Results for crystals of space group Im-3m: shear modulus, density and lattice parameter a

This table collects the shear modulus, density and lattice parameter a of 8 crystals of space group Im-3m. Each value was calculated in LAMMPS with rigid-ion Morse.

```
crystal,shear modulus (GPa),density (g/cm³),a (Å)
Ba3CaTi4O12,86.45,5.56,7.9312
BaCa3Ti4O12,87.68,4.53,7.7759
BaSr3Sn4O12,91.07,6.51,8.1647
Ba4TiSn3O12,91.40,6.93,8.1883
Ba3SrSn4O12,91.47,6.97,8.2221
Ba4ZrSn3O12,94.88,6.94,8.2863
Sr4ZrTi3O12,96.37,5.11,7.9639
Ba3SrZr4O12,102.33,5.98,8.3739
```

The shear modulus and the lattice parameter a tend to rise together: where the shear modulus is higher, the lattice parameter a is mostly larger too. Sr4ZrTi3O12 and Ba4TiSn3O12 run against this tendency. Sr4ZrTi3O12 has the higher shear modulus of the two (96.37 GPa and 91.40 GPa), while its lattice parameter a is smaller (7.9639 Å and 8.1883 Å). The 3 crystals that contain zirconium have a mean shear modulus of 97.86 GPa, while the others average 89.61 GPa.